The following table gathers calculated maximum atomic spin moment and degree of spin polarisation near the Fermi level for 7 crystals of four elements. The calculations were performed in SIESTA 5.4.2 at the PBE level. The calculations start from structures that had been relaxed with PBEsol.

| crystal | structure | max. spin moment of an atom (μB) | degree of spin polarisation (%) |
|---|---|---|---|
| Y2MnIrPb2 | P-4m2 | 3.6 | 48.50 |
| Ba2VBiO6 | Pm | 0.5 | 76.12 |
| Mn2AlGaGe2 | P4mm | 1.9 | 49.37 |
| Ba2VSbO6 | Pm | 0.6 | 73.70 |
| Y2MnCoPb2 | P-4m2 | 3.4 | 25.20 |
| Co4Ni4CN | P4/mmm | 2.0 | 75.80 |
| Mn4Co4CN | P4/mmm | 2.3 | 60.50 |

No crystal in the table exceeds Ba2VBiO6 in degree of spin polarisation near the Fermi level (76.12 %), and none falls below Y2MnCoPb2 (25.20 %). The degree of spin polarisation near the Fermi level and the maximum atomic spin moment broadly move in opposite directions: where the one is higher, the other is usually smaller. The tendency does not hold for Y2MnIrPb2 and Y2MnCoPb2. Although the degree of spin polarisation near the Fermi level of Y2MnIrPb2 is higher (48.50 % as against 25.20 %), its maximum atomic spin moment of 3.6 μB is larger than the 3.4 μB of Y2MnCoPb2. For the other crystals the mean degree of spin polarisation near the Fermi level is 75.21 %, while for the 4 that contain manganese it is 45.89 %.